For 10 crystals that contain titanium, the bulk modulus and Young's modulus were calculated with PET-MAD-S 1.6 in UPET 0.3.1 and collected in the table below.

```
crystal               bulk modulus (GPa)  Young's modulus (GPa)
TiAlRhRu (P4mm)                    183.0                  259.7
TiZnSeC (Pmm2)                      93.8                   88.4
HfTi5N6 (P-6m2)                    254.7                  452.7
TiTaW6 (Pmmm)                      206.5                  252.9
Cs4TiSnCl12 (P4/mmm)                11.3                   15.4
TiTaSi2 (Pmm2)                     145.7                  193.0
ScTiIr4 (F-43m)                    242.4                  248.5
Ti2TaNbSi8 (Pm)                    141.0                  235.3
Ti8SeC2S (C222)                    118.5                  135.3
TiNbAl6 (C2/m)                     109.8                  216.2
```

The bulk modulus ranged from 11.3 GPa for Cs4TiSnCl12 to 254.7 GPa for HfTi5N6. In most pairs of crystals, the one with the higher bulk modulus also had the higher Young's modulus. ScTiIr4 and TiAlRhRu did not fit this. The bulk modulus of ScTiIr4 was higher (242.4 GPa against 183.0 GPa), but its Young's modulus, 248.5 GPa, was lower than the 259.7 GPa of TiAlRhRu.